## Effective hole mass, minimum direct gap and effective electron mass for a set of crystals of three elements

Listed below are 9 crystals of three elements with their effective hole mass, minimum direct gap and effective electron mass. The values were calculated in GPAW at the PBE+D3(BJ) level. Before these calculations, all structures had been relaxed with PBE. The column of mean atomic mass was derived from the formulas alone.

| crystal | structure | hole mass (mₑ) | minimum direct gap (eV) | electron mass (mₑ) | mean atomic mass (u) |
|---|---|---|---|---|---|
| Au2BrCl | I4_1md | 1.026 | 2.01 | 0.78 | 127.32 |
| Lu2ZnS4 | spinel | 0.432 | 0.70 | 0.21 | 77.65 |
| PbGeO3 | R32 | 0.795 | 0.97 | 0.58 | 65.57 |
| Ga3In2P5 | Imm2 | 0.181 | 0.92 | 0.07 | 59.37 |
| Be3HgS4 | P3m1 | 0.698 | 1.06 | 0.35 | 44.48 |
| GaBP2 | P3m1 | 0.320 | 0.96 | 0.32 | 35.62 |
| LiGaC | P6_3/mmc | 0.331 | 1.52 | 0.27 | 29.56 |
| Li4CdP2 | R-3m | 0.641 | 1.38 | 0.54 | 28.87 |
| Li3PS4 | I-42m | 1.429 | 2.79 | 1.15 | 22.50 |

Of the crystals in the table, Li3PS4 had the largest effective electron mass, at 1.15 mₑ, and Ga3In2P5 the smallest, at 0.07 mₑ. The effective hole mass tended to follow the effective electron mass. Crystals whose effective electron mass was larger generally showed a larger effective hole mass.

The tendency did not hold for GaBP2 and Lu2ZnS4. GaBP2 had an effective electron mass of 0.32 mₑ and an effective hole mass of 0.320 mₑ, while Lu2ZnS4 had 0.21 mₑ and 0.432 mₑ, so the larger effective electron mass came with the smaller effective hole mass. Averaged over the 3 crystals that contain gallium, the effective electron mass was 0.22 mₑ. For the rest it was 0.60 mₑ.